**Results for crystals of space group Cm: mean nearest-neighbour distance and bulk modulus**

The table gives mean nearest-neighbour distance and bulk modulus for 8 crystals of space group Cm, calculated with PBEsol in the unnamed plane-wave code.

```
crystal,mean nearest-neighbour distance (Å),bulk modulus (GPa)
ZnCd2HgTe4,2.71,43
GaCdCuS3,2.30,75
Ga5InN6,1.96,177
Ti3SeS2,2.45,147
GaIn3P4,2.45,70
Ga5BP6,2.19,94
HgCdTe2,2.81,42
TaW2CN2,2.18,393
```

The smallest mean nearest-neighbour distance is that of Ga5InN6, 1.96 Å. The largest is that of HgCdTe2, 2.81 Å. A higher bulk modulus tends to go with a smaller mean nearest-neighbour distance, though not in every case. One exception: Ti3SeS2 has a higher bulk modulus than GaCdCuS3, 147 GPa against 75 GPa, but a larger mean nearest-neighbour distance, 2.45 Å against 2.30 Å.